**Calculated density and minimum direct gap of crystals that contain hafnium**

Below are 17 crystals that contain hafnium with their density and minimum direct gap. All values were calculated with PBEsol in GPAW.

| crystal | structure | density (g/cm³) | minimum direct gap (eV) |
|---|---|---|---|
| HfSiGeN4 | Cm | 7.4 | 0.35 |
| HfGe5N8 | R-3m | 7.3 | 0.88 |
| ZrHfS4 | Pc | 5.7 | 1.22 |
| HfZnCu2S4 | I-42m | 5.4 | 1.23 |
| HfPdGe | half-Heusler | 10.6 | 1.49 |
| ZrHfSe2S2 | C2 | 4.5 | 1.93 |
| HfSnO4 | P-42_1m | 8.1 | 2.60 |
| CaHfAl2O6 | P4/mmm | 6.3 | 2.84 |
| HfSiSn2O8 | R3m | 3.1 | 2.85 |
| ZrHf2TiO8 | P-42m | 8.1 | 3.42 |
| Ba3ZrHf2O9 | P-3m1 | 7.7 | 3.54 |
| Zr2HfTiO8 | I-42m | 6.9 | 3.58 |
| CaHfAl2O6 | Imm2 | 6.1 | 4.10 |
| SrHfO3 | I4/mcm | 7.7 | 4.12 |
| ZrHfSi2O8 | I-4 | 6.4 | 4.52 |
| HfSi3O8 | Fmm2 | 2.6 | 4.97 |
| HfSiO4 | I4_1/amd | 6.9 | 5.69 |

The density ranges from 2.6 g/cm³ for HfSi3O8 up to 10.6 g/cm³ for HfPdGe. There is no obvious link between the minimum direct gap and the density here. If you take the 3 crystals that contain germanium, their mean density comes to 8.4 g/cm³, against 6.1 g/cm³ for the remainder.

These results don't show whether each crystal can be made, and a few of them have only ever existed on paper.